All values in the table below are results of calculations with PET-OMAD-S in UPET. They give the transverse speed of sound and Poisson's ratio of 8 crystals that contain copper.

| crystal | structure | transverse speed of sound (km/s) | Poisson's ratio |
|---|---|---|---|
| In4Cu | Ccce | 0.92 | 0.440 |
| TiCu2HgTe4 | I-42m | 1.15 | 0.424 |
| Cu2AgAuPd2Sn2 | Pm | 1.60 | 0.384 |
| YCu2Sn | Heusler | 2.05 | 0.339 |
| Zn2BeCu3 | P-3m1 | 2.09 | 0.378 |
| In2CuAsS2 | I-4m2 | 2.11 | 0.340 |
| YScCu2 | P4/mmm | 2.49 | 0.304 |
| Sc3Cu2AuSi3 | Amm2 | 3.42 | 0.235 |

The Poisson's ratio and the transverse speed of sound tend to move in opposite directions across the table. The tendency does not hold for Zn2BeCu3 and YCu2Sn. With a Poisson's ratio of 0.378, Zn2BeCu3 exceeds YCu2Sn (0.339), but the transverse speed of sound of Zn2BeCu3, 2.09 km/s, is higher than that of YCu2Sn, 2.05 km/s. With respect to the Poisson's ratio, the extremes are In4Cu at 0.440 and Sc3Cu2AuSi3 at 0.235. It should be kept in mind that these calculations say nothing about whether all of the crystals can be made. Several of them exist only on paper.